Calculated volume per atom and formation energy of crystals that contain vanadium

This table gives volume per atom and formation energy for 8 crystals that contain vanadium. None of these values are measured. They come from LDA calculations carried out in VASP 6.6.1. The mean atomic mass is included for reference. It is fixed by the formula, not computed.

```
crystal	volume per atom (Å³)	mean atomic mass (u)	formation energy (eV/atom)
Zr6VTe2 (P-62m)	20.51	95	-0.5036
La2ScV (Pmm2)	24.03	93	0.4979
TaVN (P3m1)	11.62	82	-1.1120
VMoAs2 (P3m1)	14.99	74	-0.4148
SrVSeO2 (P4/mmm)	14.81	50	-2.1300
ZrVN2 (R-3m)	9.92	43	-1.7262
NbVC2 (P4/mmm)	9.86	42	-0.4951
LiV2O5 (Cmcm)	11.80	24	-2.6522
```

La2ScV has the largest volume per atom in the table (24.03 Å³), and NbVC2 the smallest (9.86 Å³). Crystals with a larger volume per atom mostly have a higher mean atomic mass as well, though this is a tendency and not a strict rule. Compare SrVSeO2 with TaVN. Although SrVSeO2 has the larger volume per atom (14.81 Å³ versus 11.62 Å³), its mean atomic mass of 50 u is lower than the 82 u of TaVN.